### Calculated volume per atom and formation energy of crystals of space group P4/mbm

For each of 15 crystals of space group P4/mbm, the table gives volume per atom and formation energy. The values come from calculations with PBEsol, carried out in VASP.

```json
[
  {"crystal": "Cs2IF", "volume per atom (Å³)": 39.37, "formation energy (eV/atom)": -2.12},
  {"crystal": "Cs2BrF", "volume per atom (Å³)": 34.13, "formation energy (eV/atom)": -2.23},
  {"crystal": "Cs2ClF", "volume per atom (Å³)": 30.88, "formation energy (eV/atom)": -2.28},
  {"crystal": "La2MgGe2", "volume per atom (Å³)": 25.15, "formation energy (eV/atom)": -0.79},
  {"crystal": "LiLa2Rh2", "volume per atom (Å³)": 22.12, "formation energy (eV/atom)": -0.47},
  {"crystal": "Y2Pd2Pb", "volume per atom (Å³)": 21.79, "formation energy (eV/atom)": -0.86},
  {"crystal": "Lu2Pd2Sn", "volume per atom (Å³)": 20.34, "formation energy (eV/atom)": -0.92},
  {"crystal": "Al3Ge2", "volume per atom (Å³)": 17.68, "formation energy (eV/atom)": 0.14},
  {"crystal": "Al2Mo3", "volume per atom (Å³)": 15.01, "formation energy (eV/atom)": 0.05},
  {"crystal": "Ga2Mo3", "volume per atom (Å³)": 14.91, "formation energy (eV/atom)": 0.04},
  {"crystal": "RbAlF4", "volume per atom (Å³)": 13.76, "formation energy (eV/atom)": -3.39},
  {"crystal": "ReWO6", "volume per atom (Å³)": 13.49, "formation energy (eV/atom)": -1.92},
  {"crystal": "ReMoO6", "volume per atom (Å³)": 13.44, "formation energy (eV/atom)": -1.82},
  {"crystal": "Sr2HfTiO6", "volume per atom (Å³)": 12.59, "formation energy (eV/atom)": -3.39},
  {"crystal": "MoSO6", "volume per atom (Å³)": 10.70, "formation energy (eV/atom)": -1.05}
]
```

Across the table, the volume per atom ranges from 10.70 Å³ for MoSO6 to 39.37 Å³ for Cs2IF. The data give no consistent trend of formation energy with volume per atom.

In Cs2ClF 30.88 Å³, Cs2BrF 34.13 Å³, Cs2IF 39.37 Å³, only one element changes, and the volume per atom increases with each step down its group. For the 3 entries that contain caesium, the mean volume per atom is 34.79 Å³, compared with 16.75 Å³ for all other entries.